The table below holds calculated values of Young's modulus, elastic constant C44 and minimum direct gap for 12 crystals that contain tin. All of them come from PBEsol runs in VASP. We cannot tell from such calculations whether each of these crystals can be made, and some exist only on paper.

| crystal | structure | Young's modulus (GPa) | C44 (GPa) | minimum direct gap (eV) |
|---|---|---|---|---|
| SnC7 | P-43m | 498 | 223.6 | 1.37 |
| BaTi2SnO6 | Fm-3m | 265 | 110.3 | 1.57 |
| SnPbO3 | cubic perovskite | 220 | 79.3 | 2.47 |
| HfNiSn | half-Heusler | 211 | 78.8 | 1.08 |
| MgSnO3 | R-3 | 200 | 71.1 | 2.93 |
| Si7Sn | I-42m | 134 | 65.6 | 0.50 |
| SnSiO4 | I4_1/a | 198 | 53.6 | 2.09 |
| SnPb4Te3S2 | R-3m | 73 | 48.1 | 0.23 |
| VCoSn | half-Heusler | 162 | 46.8 | 1.16 |
| Ti2SnPbO6 | P4mm | 101 | 41.6 | 2.11 |
| SnF2 | fluorite | 61 | 19.8 | 3.32 |
| K2SnBr6 | Fm-3m | 17 | 8.7 | 1.04 |

- Crystals with a higher Young's modulus mostly have a higher elastic constant C44 as well.
- Compare SnSiO4 with Si7Sn: SnSiO4 has the higher Young's modulus (198 GPa versus 134 GPa) but the lower elastic constant C44 (53.6 GPa versus 65.6 GPa).
- Of all entries, SnC7 reaches the highest Young's modulus (498 GPa), while K2SnBr6 stays at the lowest (17 GPa).